### Substitution energy and change in volume per atom of point defects in crystals that contain aluminium

The substitution energy and change in volume per atom given here for 10 point defects in crystals that contain aluminium are results of PET-OMat-S calculations run in UPET 0.3.1.

| crystal | crystal structure | defect | substitution energy (eV) | change in volume (%) |
|---|---|---|---|---|
| AlGa3O6 | Cm | Sn-doped, cell of 30 atoms | 2.6 | 2.866 |
| AlIn2Sb3 | P3m1 | Cd-doped, cell of 36 atoms | 0.4 | -0.318 |
| AlGa2InO6 | R3 | Mg-doped, cell of 40 atoms | 1.9 | 1.556 |
| Al3SbAsP | P3m1 | Te-doped, +2.4% biaxial strain in the (0001) plane, cell of 24 atoms | -0.3 | 0.149 |
| GaAlAs2 | Cm | Mg-doped, cell of 24 atoms | 0.6 | 1.324 |
| AlCu | C2/m | In-doped, cell of 30 atoms | 0.6 | 1.734 |
| LaYAl2O6 | R32 | Pb-doped, cell of 40 atoms | 8.4 | 5.418 |
| NbAl10W | P312 | Si-doped, cell of 48 atoms | 0.5 | -0.348 |
| SrAl4 | I4/mmm | La-doped, cell of 25 atoms | -0.6 | -1.028 |
| TaAlRu2 | P4/mmm | Zn-doped, cell of 32 atoms | 1.0 | 0.042 |

Among these crystals, the change in volume per atom is largest for Pb-doped LaYAl2O6 (5.418 %) and smallest for La-doped SrAl4 (-1.028 %). In general, the substitution energy is higher where the change in volume per atom is larger. Te-doped Al3SbAsP has a larger change in volume per atom than Si-doped NbAl10W, 0.149 % against -0.348 %. Its substitution energy is nevertheless lower, -0.3 eV against 0.5 eV. The mean change in volume per atom is 3.280 % for the 3 crystals that contain oxygen and 0.222 % for the others. Defect energies are computed for neutral defects. The atoms involved are exchanged with the pure elements.